18 crystals that contain silver were calculated with LDA in SIESTA 5.4.2. The table gives their density and mean nearest-neighbour distance.

| crystal | structure | density (g/cm³) | mean nearest-neighbour distance (Å) |
|---|---|---|---|
| Al4CoNi2Ag | P4/mmm | 6.66 | 2.48 |
| MnAg2SnS4 | I-42m | 4.94 | 2.35 |
| Li2Ag4O3 | P-3m1 | 7.66 | 2.13 |
| AlAg3 | Pmmn | 9.23 | 2.79 |
| AgAu3PtIr | P4mm | 18.98 | 2.74 |
| AgBiF4 | Pmn2_1 | 8.12 | 2.33 |
| AgBiSe2 | R-3m | 8.46 | 2.82 |
| CuAgHgSnSe4 | I-4 | 6.56 | 2.47 |
| InAgSn2 | P-6m2 | 7.69 | 2.85 |
| In3AgAs2Se2 | P-4m2 | 5.74 | 2.61 |
| Ag3Sn | Pmmn | 10.38 | 2.88 |
| Zn2AlAgTe4 | I-42m | 5.63 | 2.63 |
| LiAlAg2 | Heusler | 7.02 | 2.68 |
| ScAgO3 | P6_3cm | 5.60 | 2.04 |
| AgPtMo2 | Pmm2 | 13.71 | 2.70 |
| LiInAg2 | Heusler | 8.42 | 2.79 |
| LiAg2H6 | P321 | 4.94 | 1.82 |
| ZnAgF3 | cubic perovskite | 6.37 | 2.12 |

Where the mean nearest-neighbour distance is larger, the density is usually higher too. The trend breaks for Zn2AlAgTe4 and Li2Ag4O3. Although the mean nearest-neighbour distance of Zn2AlAgTe4 is larger, at 2.63 Å against 2.13 Å, its density of 5.63 g/cm³ is lower than the 7.66 g/cm³ of Li2Ag4O3. LiAlAg2: mean nearest-neighbour distance 2.68 Å, density 7.02 g/cm³. AgPtMo2: mean nearest-neighbour distance 2.70 Å, density 13.71 g/cm³. Close in mean nearest-neighbour distance, far apart in density. Ag3Sn has the largest mean nearest-neighbour distance in the table, 2.88 Å, and LiAg2H6 the smallest, 1.82 Å.

Volumes from LDA tend to come out slightly smaller than measured ones, which makes the densities slightly too high. These results say nothing about whether each crystal can be made. Some exist only on paper so far.